## Computed band gap and effective electron mass across crystals of three elements

The values below are band gap and effective electron mass of 8 crystals of three elements, computed with RPBE as implemented in the unnamed code.

| crystal | band gap (eV) | electron mass (mₑ) |
|---|---|---|
| CaSO4 (F-43m) | 4.764 | 0.705 |
| Li8S3O (Pm-3m) | 3.130 | 0.471 |
| Li8Se3O (Pm-3m) | 2.530 | 0.417 |
| MgHfO3 (I4/mcm) | 2.081 | 0.324 |
| Li8Te3O (Pm-3m) | 1.653 | 0.382 |
| GaAlP2 (P3m1) | 1.532 | 0.153 |
| GaAlAs2 (P3m1) | 0.569 | 0.052 |
| TaBC2 (P6_3mc) | 0.298 | 0.095 |

In this table, band gap and effective electron mass tend to rise together. Compare MgHfO3 and Li8Te3O: the band gap is 2.081 eV for MgHfO3 and 1.653 eV for Li8Te3O, yet the effective electron mass of MgHfO3, 0.324 mₑ, is smaller than that of Li8Te3O, 0.382 mₑ. A mean effective electron mass of 0.460 mₑ holds for the 5 crystals that contain oxygen, and a mean of 0.100 mₑ for all others.